# Results for films with (110) faces: minimum direct gap and electron affinity

Below are the minimum direct gap and electron affinity of 15 films with (110) faces, all calculated with PBE0@PBE using GPAW 26.7.0. The geometries come from a prior relaxation carried out with PBEsol.

```
crystal        crystal structure              film  minimum direct gap (eV)  electron affinity (eV)
In2Se3(110)                 Imm2            11.6 Å                      2.7                     4.2
K2PtCl6(110)               Fm-3m             3.4 Å                      4.5                     3.8
Cs2PtBr6(110)              Fm-3m             3.8 Å                      3.7                     3.8
SiS2(110)                  I-42d             7.6 Å                      4.2                     3.7
HfSiO4(110)                F-43m             5.8 Å                      3.5                     3.6
MgCdSe2(110)               I-42d             8.5 Å                      3.6                     3.4
Pb3Te2Se(110)             I4/mmm             9.5 Å                      1.7                     3.3
CdSe(110)            zinc blende             4.3 Å                      3.4                     3.2
GaAlN2(110)               P4/mmm             6.2 Å                      3.2                     3.1
Si2Ge(110)                  C2/m  11.1 Å, H-capped                      2.8                     3.0
GaInP2(110)               Pmn2_1            10.7 Å                      2.5                     3.0
MgWO4(110)              I4_1/amd             9.5 Å                      6.4                     2.5
Pb2SeS(110)               P4/mmm             6.0 Å                      2.6                     2.4
BaS(110)               rock salt            11.4 Å                      3.3                     1.5
RbBr(110)              CsCl type             8.6 Å                      5.5                     1.0
```

Knowing the electron affinity of a crystal in this set says little about its minimum direct gap. Of the crystals in the table, In2Se3(110) has the largest electron affinity, at 4.2 eV, and RbBr(110) has the smallest electron affinity, at 1.0 eV.